The following table contains calculated birefringence and static permittivity for 11 crystals of space group I-42m. The calculations used r2SCAN as implemented in the unnamed plane-wave code.

\begin{tabular}{lrr}
\hline
crystal & birefringence, extraordinary less ordinary index & static relative permittivity \\
\hline
Na3VO4 & -0.0009 & 5.04 \\
Be2AlCuS4 & 0.0147 & 7.83 \\
Rb3NbO8 & -0.0009 & 8.19 \\
MgCu2SiS4 & 0.0887 & 8.20 \\
MgCd3S4 & -0.0027 & 8.23 \\
Be2GaCuS4 & 0.0210 & 8.41 \\
BeAl2SiN4 & 0.0002 & 8.59 \\
Be2InCuS4 & 0.0588 & 8.98 \\
ZnGa2SiN4 & -0.0133 & 9.57 \\
SrLi2SnS4 & -0.0267 & 9.92 \\
HfZnGa2N4 & 0.0537 & 10.86 \\
\hline
\end{tabular}

The static permittivity ranges from 5.04 for Na3VO4 to 10.86 for HfZnGa2N4. The values show no systematic dependence of the birefringence on the static permittivity. The static permittivity of Rb3NbO8 (8.19) is close to that of MgCu2SiS4 (8.20). Their birefringence, however, differs clearly, at -0.0009 and 0.0887. The mean static permittivity is 9.67 for the 3 crystals that contain nitrogen and 8.10 for the rest. Moving one element down its group gives the series Be2AlCuS4 7.83, Be2GaCuS4 8.41, Be2InCuS4 8.98, along which the static permittivity rises throughout.

It cannot be inferred from these calculations that all of the crystals are obtainable in practice, and some have so far been proposed only theoretically.